The table lists the ionisation energy, electron affinity and band gap of 13 films that contain thallium, calculated with HSE06@PBE in GPAW 26.7.0. Before these calculations, the structures had been relaxed using r2SCAN.

```
crystal          crystal structure    film  ionisation energy (eV)  electron affinity (eV)  band gap (eV)
Cs2TlMoF6(110)               Fm-3m  13.5 Å                    4.23                     1.8          2.383
Tl3AsSe3(11-20)                R3m   4.9 Å                    4.90                     2.5          2.402
TlAgTe(010)                   Pnma   9.7 Å                    4.94                     3.4          1.522
Tl3AsSe2S(010)                  Cm   9.6 Å                    5.08                     3.2          1.931
YTlS2(11-20)                  R-3m   7.9 Å                    5.21                     2.7          2.519
TlBS3(010)                  P2_1/c   5.9 Å                    5.34                     2.2          3.091
CsTlICl(110)                  P4mm  13.7 Å                    5.43                     1.7          3.689
GaTlTe2(100)                I4/mcm   4.2 Å                    5.56                     4.3          1.293
InTlTe2(100)                I4/mcm  12.6 Å                    5.66                     4.4          1.301
TlI(110)                 CsCl type   5.9 Å                    6.00                     3.4          2.622
AlInTl2Se4(100)              I-42m   8.0 Å                    6.37                     4.7          1.650
InTlS2(100)                 I4/mcm   7.7 Å                    6.60                     4.6          1.994
TaTlS3(010)                   Pnma   5.2 Å                    6.76                     4.5          2.255
```

In terms of ionisation energy, TaTlS3(010) comes top with 6.76 eV and Cs2TlMoF6(110) bottom with 4.23 eV. As a rule, though not always, a higher ionisation energy comes with a larger electron affinity. Compare CsTlICl(110) and TlAgTe(010): the ionisation energy is higher for CsTlICl(110) (5.43 eV as opposed to 4.94 eV), yet the electron affinity of CsTlICl(110) is smaller, at 1.7 eV against 3.4 eV. Splitting the table, the 3 crystals that contain indium give a mean ionisation energy of 6.21 eV, while the others give 5.34 eV.